Calculations with PET-MAD-S 1.6 in UPET 0.3.1 provided the mean nearest-neighbour distance, shear modulus and maximum zone-centre phonon frequency without LO shift of the 12 crystals of space group P3m1 listed here.

\begin{tabular}{lrrr}
\hline
crystal & mean nearest-neighbour distance (Å) & shear modulus (GPa) & max. phonon at Γ, no LO shift (cm⁻¹) \\
\hline
Pb2SbCl & 3.059 & 3 & 139.99 \\
MgHg2Te2Se & 2.720 & 9 & 294.28 \\
MgBeHg2Te4 & 2.679 & 15 & 457.99 \\
ZnHgSe2 & 2.531 & 19 & 206.14 \\
Ga3InSb4 & 2.679 & 27 & 216.88 \\
Si5Ge6Pb & 2.432 & 39 & 401.09 \\
YScIn2N4 & 2.150 & 39 & 631.98 \\
AlWC2 & 1.977 & 45 & 794.02 \\
GeSn3C2 & 2.259 & 46 & 597.70 \\
Ge3C & 2.124 & 59 & 619.73 \\
Zr2TaSi3C6 & 1.977 & 72 & 843.00 \\
GePbC2 & 2.076 & 87 & 718.33 \\
\hline
\end{tabular}

In general, the mean nearest-neighbour distance is smaller where the shear modulus is higher. Ge3C does not follow this tendency: its shear modulus is higher than that of AlWC2 (59 GPa compared with 45 GPa), yet its mean nearest-neighbour distance is larger (2.124 Å compared with 1.977 Å). A mean shear modulus of 62 GPa is found for the 5 crystals that contain carbon, against 22 GPa for the remaining ones.